Each row of the table is one of 9 point defects in crystals that contain titanium. The columns hold distance to the site's neighbours and density of states near the Fermi level, and these were computed in VASP with PBEsol.

```
crystal   crystal structure                      defect  mean distance to neighbours (Å)  DOS within 0.4 eV of the Fermi level (states/eV per atom)
TiAg3            Cu3Au type                    12.5% Hf                           2.9038                                                        1.1
Ti2AlN             P6_3/mmc                    12.5% Ga                           2.8821                                                        0.4
TiAl                 P4/mmm  Nb-doped, cell of 32 atoms                           2.8237                                                        0.8
TiCo2           cubic Laves                      25% Sc                           2.7870                                                        1.3
TiBeNi2              P4/mmm                     12.5% W                           2.6003                                                        0.6
TiSi                   Pnma                      25% Ge                           2.5982                                                        0.4
ZrTi2CN2               I4mm   P-doped, cell of 30 atoms                           2.3619                                                        0.3
Y3TiO6                P-62m                     8.33% P                           2.2901                                                        0.4
Ti5C2N3              I4/mmm                      20% Hf                           2.1875                                                        0.3
```

Compare the columns for distance to the site's neighbours and density of states near the Fermi level. Where the distance to the site's neighbours is larger, the density of states near the Fermi level is mostly higher too. The tendency does not hold everywhere. Take Ti2AlN with 12.5% Ga and TiCo2 with 25% Sc. The distance to the site's neighbours of Ti2AlN with 12.5% Ga is 2.8821 Å and that of TiCo2 with 25% Sc is 2.7870 Å, so Ti2AlN with 12.5% Ga has the larger distance to the site's neighbours. Even so, the density of states near the Fermi level of Ti2AlN with 12.5% Ga is lower than that of TiCo2 with 25% Sc, 0.4 states/eV per atom compared with 1.3 states/eV per atom. TiAg3 with 12.5% Hf and Ti2AlN with 12.5% Ga have nearly the same distance to the site's neighbours, 2.9038 Å and 2.8821 Å. Their values of density of states near the Fermi level, however, differ clearly: 1.1 states/eV per atom against 0.4 states/eV per atom. The largest distance to the site's neighbours in this set belongs to TiAg3 with 12.5% Hf, and the smallest distance to the site's neighbours belongs to Ti5C2N3 with 20% Hf. Their values are 2.9038 Å and 2.1875 Å.